**Computed minimum optical phonon frequency, lattice parameter b and volume per atom of crystals of space group C222 that contain silicon**

For 13 crystals of space group C222 that contain silicon I calculated the minimum optical phonon frequency, lattice parameter b and volume per atom with PET-MAD-S 1.6, running the calculations in UPET 0.3.1. The results are in the table that follows.

```
crystal	min. optical phonon at Γ (cm⁻¹)	b (Å)	volume per atom (Å³)
SiGePb2	14.7	7.94	25.2
Zr3HfSi8	104.2	8.95	16.5
HfNb3Si8	114.2	8.72	14.8
Ta2NbSi6	128.6	8.25	14.3
TiNb2Si6	171.1	8.25	14.3
TiTa2Si6	128.2	8.21	14.1
HfTi2VSi8	149.2	8.55	14.0
Ta2VSi6	127.8	8.16	13.7
Ti2NbVSi8	198.9	8.51	13.7
Ti2TaVSi8	167.5	8.49	13.6
WMo2Si6	167.6	7.92	13.3
V3Si4As2	150.5	7.98	13.2
TiV2Si6	168.1	7.91	12.8
```

The highest minimum optical phonon frequency in the table belongs to Ti2NbVSi8, at 198.9 cm⁻¹, and the lowest to SiGePb2, at 14.7 cm⁻¹. On the whole, the volume per atom is smaller where the minimum optical phonon frequency is higher, though not in every case. TiNb2Si6 and Ta2VSi6 go against this: with 171.1 cm⁻¹ against 127.8 cm⁻¹, TiNb2Si6 has the higher minimum optical phonon frequency, while its volume per atom (14.3 Å³) is larger than that of Ta2VSi6 (13.7 Å³). Comparing Ti2NbVSi8 with V3Si4As2 gives another exception. With 198.9 cm⁻¹ against 150.5 cm⁻¹, the minimum optical phonon frequency of Ti2NbVSi8 is higher, whereas its volume per atom is larger: 13.7 Å³ against 13.2 Å³. Going down a group does not change the minimum optical phonon frequency in one direction here: TiV2Si6 168.1 cm⁻¹, TiNb2Si6 171.1 cm⁻¹, TiTa2Si6 128.2 cm⁻¹.